Screening of crystals of two elements: Young's modulus and volume per atom

Listed below are the Young's modulus and volume per atom of 15 crystals of two elements, as obtained from calculations at the PET-OMat-S+D3(BJ) level with UPET 0.3.1.

| crystal | Young's modulus (GPa) | volume per atom (Å³) |
|---|---|---|
| Si3N4 (I-43d) | 403.4 | 9.59 |
| SnO2 (Pa-3) | 262.3 | 11.36 |
| GaN (wurtzite) | 283.8 | 11.51 |
| La2O3 (P-3m1) | 109.5 | 16.20 |
| OsSe2 (Pnnm) | 235.4 | 18.47 |
| AlP (R-3m) | 107.2 | 20.78 |
| Sb2S3 (R-3m) | 51.0 | 23.86 |
| TiO2 (Fd-3m) | 47.0 | 24.62 |
| TiCl4 (P2/c) | 18.1 | 24.88 |
| InP (R-3m) | 75.9 | 25.70 |
| InS (R3m) | 43.9 | 26.16 |
| InAs (wurtzite) | 64.0 | 28.61 |
| GaSb (zinc blende) | 76.2 | 28.79 |
| BaSe3 (Cmcm) | 20.2 | 33.04 |
| CsF (P6_3/mmc) | 9.5 | 33.15 |

The volume per atom ranges from 9.59 Å³ for Si3N4 to 33.15 Å³ for CsF. The data suggest an inverse tendency: where the Young's modulus is higher, the volume per atom is usually smaller. An exception is GaSb. Its Young's modulus (76.2 GPa) is higher than that of TiO2 (47.0 GPa), yet its volume per atom, 28.79 Å³, is larger than the 24.62 Å³ of TiO2. The comparison of InAs with TiCl4 gives a further exception. With 64.0 GPa, the Young's modulus of InAs is higher than the 18.1 GPa of TiCl4, whereas the volume per atom of InAs, at 28.61 Å³, is larger than that of TiCl4, at 24.88 Å³.